Calculated minimum direct gap and electron affinity of films with (110) faces

The table below lists the minimum direct gap and electron affinity of 7 films with (110) faces, calculated with AM05 in SIESTA 5.4.2.

| crystal | crystal structure | film | minimum direct gap (eV) | electron affinity (eV) |
|---|---|---|---|---|
| NaBr(110) | rock salt | 8.4 Å | 3.962 | 1.8 |
| Ba2PtH6(110) | Cmce | 8.2 Å | 2.247 | 1.3 |
| ZrNF(110) | half-Heusler | 9.1 Å | 2.924 | 1.8 |
| ZnCl2(110) | I-42d | 8.3 Å | 3.874 | 3.7 |
| CsTlI2(110) | – | 11 Å, Tl at the surface | 2.816 | 2.8 |
| GaAs(110) | zinc blende | 10.0 Å | 1.155 | 3.9 |
| RbNaHI(110) | P4mm | 12.3 Å | 3.511 | 0.9 |

The largest electron affinity in the table belongs to GaAs(110), at 3.9 eV, while the smallest is that of RbNaHI(110), at 0.9 eV. There is no evident relation in this table between the electron affinity of a crystal and its minimum direct gap.